Calculated elastic constant C33 and mean nearest-neighbour distance for crystals of space group R3

This table covers 9 crystals of space group R3. It shows elastic constant C33 and mean nearest-neighbour distance. These were computed with PET-OMAD-S, using UPET.

```
crystal,C33 (GPa),mean nearest-neighbour distance (Å)
SrHfC3N6,92.45,1.4349
Hf3Ge3N8,276.31,1.8903
Li7TaO6,180.35,1.9180
Na2TiWO6,201.27,1.9633
Co3PdSi4,352.16,2.3247
Ga6SbAs4P,133.91,2.4290
Ru4Si3Sn,312.62,2.4323
Nb3AlPtMo3,308.38,2.5539
SrGaSb,65.03,2.8144
```

Sorting by elastic constant C33 gives no clear order in mean nearest-neighbour distance. The two look unrelated in this set. The mean nearest-neighbour distance ranges from 1.4349 Å for SrHfC3N6 to 2.8144 Å for SrGaSb.